### Computed maximum atomic spin moment and Fermi velocity for crystals of three elements

The following table holds 9 crystals of three elements together with their maximum atomic spin moment and Fermi velocity, all calculated by me with r2SCAN in the unnamed plane-wave code. All structures were first relaxed with PBEsol, and I used them as they were.

| crystal | max. spin moment of an atom (μB) | mean Fermi velocity (×10⁵ m/s) |
|---|---|---|
| LiVSe2 (R-3m) | 1.83 | 0.930 |
| NiCu2Pt (Cm) | 0.61 | 3.211 |
| Ta2CoRu (P4/mmm) | 1.71 | 3.828 |
| NbMnB2 (Amm2) | 2.45 | 3.918 |
| CoPt2Rh (C2/m) | 2.23 | 3.951 |
| CoCu2Ru (P3m1) | 1.89 | 4.279 |
| MnAl2Ni (P4/mmm) | 2.69 | 4.669 |
| CoCuAg (P3m1) | 2.00 | 4.943 |
| LiMnPd2 (Heusler) | 4.06 | 9.151 |

Crystals with a higher Fermi velocity mostly have a larger maximum atomic spin moment as well. The tendency does not hold for CoCu2Ru and NbMnB2: although the Fermi velocity of CoCu2Ru (4.279 ×10⁵ m/s) is higher than that of NbMnB2 (3.918 ×10⁵ m/s), the maximum atomic spin moment of CoCu2Ru (1.89 μB) is smaller than that of NbMnB2 (2.45 μB). Averaged over the 3 crystals that contain manganese, the maximum atomic spin moment is 3.07 μB. The remaining crystals average 1.71 μB.